**Lattice parameter b, net spin moment per atom and lattice parameter a for a set of crystals of space group Imma that contain oxygen**

This table contains 12 crystals of space group Imma that contain oxygen together with their lattice parameter b, net spin moment per atom and lattice parameter a, each calculated with PBEsol as implemented in VASP.

| crystal | b (Å) | net moment per atom (μB) | a (Å) |
|---|---|---|---|
| CaRuO3 | 7.6093 | 0.282 | 5.4126 |
| TiMnO3 | 7.4241 | 1.000 | 5.4473 |
| RuPbO3 | 7.7256 | 0.181 | 5.5463 |
| ZnCoSiO4 | 5.7595 | 0.000 | 5.6154 |
| MgMnPtO4 | 6.0216 | 0.430 | 5.7145 |
| ZnNi2O4 | 5.7633 | 0.117 | 5.7167 |
| GaFe2O4 | 5.9675 | 0.081 | 5.7228 |
| LiTiCrO4 | 5.9060 | 0.000 | 5.7813 |
| AlCuSnO4 | 5.9701 | 0.041 | 5.7998 |
| MnFeNiO4 | 5.8233 | 0.143 | 5.8197 |
| CaVCrO4 | 6.1448 | 0.143 | 6.0153 |
| LaNdZr2O7 | 7.5449 | 0.273 | 7.5424 |

- The 3 crystals that contain manganese have a mean net spin moment per atom of 0.524 μB, compared with 0.124 μB for the others.
- The net spin moment per atom tends to increase with the lattice parameter b: crystals whose lattice parameter b is larger mostly have a larger net spin moment per atom.
- Although the lattice parameter b of RuPbO3 (7.7256 Å) is larger than that of TiMnO3 (7.4241 Å), the net spin moment per atom of RuPbO3 (0.181 μB) is smaller than that of TiMnO3 (1.000 μB).